# Elastic constants C13, crystals that contain oxygen

The table lists elastic constants C13 for 11 crystals that contain oxygen, calculated with PET-MAD-S 1.6+D3(BJ) in UPET 0.3.1. Mean atomic mass is not a calculated result. It follows from the formula.

| crystal | structure | C13 (GPa) | mean atomic mass (u) |
|---|---|---|---|
| ZrO2 | P4_2/nmc | 55.5 | 41.1 |
| HfO2 | P4_2/nmc | 66.8 | 70.2 |
| WMoO4 | P-3m1 | 1.5 | 57.3 |
| MgSnO3 | R-3 | 83.5 | 38.2 |
| NaLiTiMoO6 | R3 | 50.0 | 27.0 |
| Al3Ga3WO12 | R3 | 173.5 | 35.0 |
| Na2ZrMoO6 | R3 | 79.7 | 32.9 |
| HfSnO4 | P-42_1m | 158.1 | 60.2 |
| V2MoSiO10 | P-4 | 19.1 | 27.6 |
| MgSiO3 | R-3 | 74.4 | 20.1 |
| Sc3Ga3WO12 | R3 | 127.5 | 37.9 |

Sorting by elastic constant C13 gives no clear trend in mean atomic mass. The highest elastic constant C13 belongs to Al3Ga3WO12 (173.5 GPa), the lowest elastic constant C13 to WMoO4 (1.5 GPa). For the 4 crystals that contain molybdenum, mean elastic constant C13 is 37.6 GPa. For all others it is 105.6 GPa.